# Mean nearest-neighbour distance, formation energy and density of crystals of space group I4/mmm

This table contains calculated values of mean nearest-neighbour distance, formation energy and density for 9 crystals of space group I4/mmm. The calculations used MACE-MPA-0 and were carried out in MACE 0.3.16.

\begin{tabular}{lrrr}
\hline
crystal & mean nearest-neighbour distance (Å) & formation energy (eV/atom) & density (g/cm³) \\
\hline
CaNi2Si2 & 2.4707 & -0.6431 & 4.579 \\
Ba3Y2O6 & 2.3229 & -3.0811 & 5.339 \\
Sn4As & 3.1368 & 0.0807 & 7.075 \\
ZnPb2Te3 & 2.9083 & -0.2940 & 7.346 \\
HfNb2O6 & 2.1837 & -2.8378 & 7.895 \\
Zr2Pd & 2.9087 & -0.5041 & 7.995 \\
Gd2Bi4IClO8 & 2.4445 & -2.1239 & 8.096 \\
SmHfSi & 2.9334 & -0.5923 & 8.546 \\
Ni4Ir5 & 2.6173 & 0.0576 & 16.778 \\
\hline
\end{tabular}

Formation energy ranges from −3.0811 eV/atom for Ba3Y2O6 to 0.0807 eV/atom for Sn4As. Crystals with a higher formation energy mostly have a larger mean nearest-neighbour distance as well.

Ni4Ir5 and SmHfSi deviate from this tendency. Ni4Ir5 has the higher formation energy of the two (0.0576 eV/atom against −0.5923 eV/atom), yet its mean nearest-neighbour distance is smaller than that of SmHfSi (2.6173 Å against 2.9334 Å). For the subset of 3 crystals that contain oxygen, the average formation energy is −2.6809 eV/atom. The complementary subset averages −0.3159 eV/atom.